## Calculated Young's modulus and Poisson's ratio of crystals that contain arsenic

We report the Young's modulus and Poisson's ratio of 12 crystals that contain arsenic, calculated at the PET-OMAD-S level with UPET. Unlike the other columns, the mean atomic mass comes from the formula alone.

| crystal | structure | Young's modulus (GPa) | Poisson's ratio | mean atomic mass (u) |
|---|---|---|---|---|
| Ca2As5P | Cm | 71 | 0.251 | 61 |
| Zn2Si2As3P | C2 | 113 | 0.253 | 55 |
| Ga5AsP4 | Cm | 111 | 0.254 | 55 |
| Al6Sb3AsP2 | Cm | 83 | 0.276 | 55 |
| Ga2In3Sb4As | R3m | 57 | 0.287 | 105 |
| Ga2In4As3P3 | P3m1 | 76 | 0.293 | 76 |
| AlIn5AsP5 | P1 | 79 | 0.298 | 69 |
| LuYBiAs | R3m | 73 | 0.299 | 137 |
| Cd2SiSnAs4 | Ama2 | 62 | 0.317 | 84 |
| MgSiAs2 | P3m1 | 46 | 0.351 | 51 |
| GaBSbAs | Immm | 70 | 0.357 | 69 |
| Ag3AsS4 | I-42m | 37 | 0.401 | 66 |

Where the Poisson's ratio is higher, the Young's modulus is usually lower. An exception is Al6Sb3AsP2, whose Poisson's ratio of 0.276 exceeds that of Ca2As5P (0.251), yet whose Young's modulus (83 GPa) is higher than that of Ca2As5P (71 GPa). An additional deviation involves LuYBiAs and Ga2In3Sb4As. Despite a higher Poisson's ratio of 0.299 against 0.287 for Ga2In3Sb4As, LuYBiAs has a Young's modulus of 73 GPa, which is higher than the value of 57 GPa for Ga2In3Sb4As.